### Band gap and ionisation energy in a set of films that contain tellurium

This table gives calculated values of the band gap and ionisation energy for 8 films that contain tellurium, with every calculation done in GPAW at the PBE0@PBE level. These calculations start from crystal structures which had been relaxed with r2SCAN beforehand.

| crystal | crystal structure | film | band gap (eV) | ionisation energy (eV) |
|---|---|---|---|---|
| Cs2TeCl6(111) | Fm-3m | 12.0 Å | 4.24 | 6.92 |
| MgTe(11-20) | wurtzite | 13.7 Å | 4.08 | 6.72 |
| Cd2TeSe(11-20) | P3m1 | 8.9 Å | 2.87 | 6.44 |
| ZnCdTe2(11-20) | P3m1 | 13.3 Å | 2.86 | 6.07 |
| Cs2TeI6(111) | Fm-3m | 6.7 Å | 2.99 | 6.56 |
| PbTe(110) | rock salt | 13.7 Å | 1.92 | 5.38 |
| CdTe(10-10) | wurtzite | 15.8 Å | 2.46 | 6.09 |
| ZnCd2Te2Se(010) | Imm2 | 8.8 Å | 2.58 | 6.08 |

At 4.24 eV, the band gap of Cs2TeCl6(111) is the largest in the table, whereas PbTe(110) has the smallest band gap, with 1.92 eV. Crystals with a larger band gap tend to have a higher ionisation energy as well, although this is a general tendency and not a strict rule. One exception can be seen when comparing ZnCdTe2(11-20) with CdTe(10-10). Although ZnCdTe2(11-20) has the larger band gap (2.86 eV against 2.46 eV), its ionisation energy of 6.07 eV is lower than that of CdTe(10-10), which is 6.09 eV.